### Effective electron mass, band gap and formation energy of crystals that contain aluminium

Listed below are 20 crystals that contain aluminium with their effective electron mass, band gap and formation energy, each worked out in VASP with PBEsol.

```
crystal              electron mass (mₑ)  band gap (eV)  formation energy (eV/atom)
LaAl2FeO6 (I-42m)                  1.92           0.48                     -2.6475
YSc3Al2O9 (P3m1)                   1.24           2.90                     -3.1912
ScAlGaN3 (Cc)                      1.12           3.11                     -1.2744
KZr2AlO6 (Pmmm)                    0.61           2.14                     -2.9006
TaAl2BiO8 (P2)                     0.56           1.56                     -2.4121
Al3InS6 (Cm)                       0.55           1.38                     -0.9259
AlGa2F9 (P-3m1)                    0.47           5.13                     -2.9274
Sc2AlGaS5O (Cm)                    0.46           0.63                     -1.5710
Sr3CaAl6O13 (R3m)                  0.45           3.47                     -3.0795
YAl5N6 (P2/m)                      0.41           1.83                     -1.3127
AlGa2BP4 (Cm)                      0.41           0.79                     -0.3144
Al4In2As3P3 (P3m1)                 0.40           0.88                     -0.3624
YAlGa2N4 (R3m)                     0.33           0.80                     -0.7656
BaAlGaBr2O3 (P-62c)                0.33           2.67                     -2.1761
Sc2AlGaN4 (Pmmm)                   0.27           0.47                     -1.3035
YAlGa4N6 (Cm)                      0.23           2.12                     -0.8922
ScAlGa4In2S12 (P1)                 0.22           1.16                     -0.7837
Al2Ga2SbAsP2 (C2)                  0.15           0.86                     -0.3351
LiAlCd2Te4 (I-42m)                 0.14           1.54                     -0.5211
AlGa2As3 (P-4m2)                   0.05           0.75                     -0.3510
```

The formation energy and the effective electron mass mostly pull in opposite directions here: a higher formation energy usually comes with a smaller effective electron mass. ScAlGaN3 goes against this: its formation energy is higher than that of Sr3CaAl6O13 (-1.2744 eV/atom against -3.0795 eV/atom), yet its effective electron mass is larger (1.12 mₑ against 0.45 mₑ). Of all the crystals in the table, LaAl2FeO6 has the largest effective electron mass at 1.92 mₑ, while AlGa2As3 has the smallest effective electron mass at 0.05 mₑ. Taking the 7 crystals that contain oxygen on their own, their effective electron mass averages 0.80 mₑ. For the remaining crystals the mean is 0.37 mₑ. A calculation of this kind cannot tell us whether a crystal can be made, and some of the crystals listed here exist only on paper.